Calculated mean nearest-neighbour distance, density and minimum optical phonon frequency of crystals of three elements

For 13 crystals of three elements, I calculated the mean nearest-neighbour distance, density and minimum optical phonon frequency with MACE-MPA-0 as implemented in MACE 0.3.16. The results are collected in the following table.

```
crystal,mean nearest-neighbour distance (Å),density (g/cm³),min. optical phonon at Γ (cm⁻¹)
NaAlH4 (P4_2/nmc),1.7719,1.15,-405.79
NaYO2 (I4_1/amd),2.3122,4.25,85.18
Ga5Sb4N (Imm2),2.3989,5.53,-73.01
In2AsN (Pmn2_1),2.3130,6.10,42.87
ZrCr4N5 (R-3m),2.0915,6.49,74.70
In5BN6 (R3),1.9244,6.73,83.52
HfGeO4 (I-4m2),1.9492,6.91,126.69
TiMo3N4 (P-3m1),2.1610,8.18,107.08
FeCo2Ni (C2/m),2.4478,8.52,-73.80
NiIrSi2 (Pmc2_1),2.3333,9.58,89.17
Al4Ni2W3 (C222),2.5527,10.18,-83.26
InCo4Bi (P-6m2),2.4934,10.65,-60.69
FeNi6Pt (P4/mmm),2.5120,10.69,115.36
```

In this set, the minimum optical phonon frequency is highest for HfGeO4 and lowest for NaAlH4. In this table I see no clear relation between the density and the minimum optical phonon frequency.

In this table I list negative frequencies for imaginary modes. An imaginary frequency shows that the structure is not stable in this form.